**On the density and volume per atom of crystals of space group P6_3/mmc**

We consider here 12 crystals of space group P6_3/mmc, whose density and volume per atom were computed with PBE in VASP 6.6.1 and are listed in the table that follows. The mean atomic mass requires no calculation, being determined by the composition.

```
crystal,density (g/cm³),mean atomic mass (u),volume per atom (Å³)
AsH3,3.9,19.49,8.3
CrB3S2,4.1,24.76,9.9
B2Se,4.7,33.53,11.9
TiH3Br,3.3,26.16,13.1
Ti2SeS,5.2,51.69,16.5
Hf3Ti,11.4,145.83,21.2
GeSe3,6.0,77.39,21.4
Cd2TeO,7.0,92.10,21.9
AlSbSe3,4.7,77.13,27.5
BeTe3,5.9,97.95,27.5
SnAsTe3,6.3,115.29,30.6
Pb,10.8,207.20,31.9
```

Taken as a whole, the table shows the volume per atom increasing with the mean atomic mass, albeit not in every case. Compare Hf3Ti with AlSbSe3. With 145.83 u against 77.13 u, Hf3Ti has a higher mean atomic mass, yet its volume per atom of 21.2 Å³ is smaller than the 27.5 Å³ of AlSbSe3.